# Crystals that contain tungsten: net spin moments per atom

The table below lists the net spin moments per atom of 10 crystals that contain tungsten, which we calculate with r2SCAN in VASP 6.6.1. We use crystal structures that were relaxed beforehand with PBEsol. The mean atomic mass in the table is not a result of the calculations but follows from the formula.

```
crystal    structure  mean atomic mass (u)  net moment per atom (μB)
V3WO8           Cmmm                    39                     0.417
NbV2WO8         Imm2                    42                     0.415
FeNiW2O8          P2                    51                     0.500
ZrHfWMoO8         P2                    56                     0.169
TiAl3CoW        Amm2                    62                     0.189
Al5CoW2       P4/mmm                    70                     0.235
MnCo4W3P4         Pm                    81                     0.378
MnW2B2        P4/mbm                    89                     0.491
CoNiW2Si2       R-3m                    90                     0.270
Fe2W        P6_3/mmc                    99                     1.548
```

Fe2W has the largest net spin moment per atom in the table, 1.548 μB, and ZrHfWMoO8 has the smallest, 0.169 μB. Across the table, the net spin moment per atom gives no clear indication of the mean atomic mass. FeNiW2O8 and MnW2B2 have nearly the same net spin moment per atom, 0.500 μB and 0.491 μB, but their mean atomic mass differs clearly: 51 u against 89 u.